## Crystals that contain nitrogen: volumes per atom

Below you'll find 9 crystals that contain nitrogen with their volumes per atom. These are calculated values. The method was PET-OMAD-S, run in UPET. The mean atomic mass was not calculated. It is read off from the formula of each crystal.

```
crystal    structure  volume per atom (Å³)  mean atomic mass (u)
NaSi2N3       Cmc2_1                 10.64                  20.2
HfWCN           P31m                 11.04                  97.1
ZrNbN2         P-3m1                 11.11                  53.0
Ta2NbCN2        Amm2                 11.47                  82.5
AlGaPN        Pmc2_1                 14.99                  35.4
Y5AlN6          P31m                 15.72                  46.3
GaIn2SbN2       P3m1                 18.57                  74.9
In3P2N          P3m1                 21.92                  70.1
SiGeC4N8       P-43m                 22.18                  18.6
```

SiGeC4N8 has the largest volume per atom in the table, at 22.18 Å³. NaSi2N3 has the smallest, at 10.64 Å³. In this set, the volume per atom doesn't follow the mean atomic mass in any clear direction.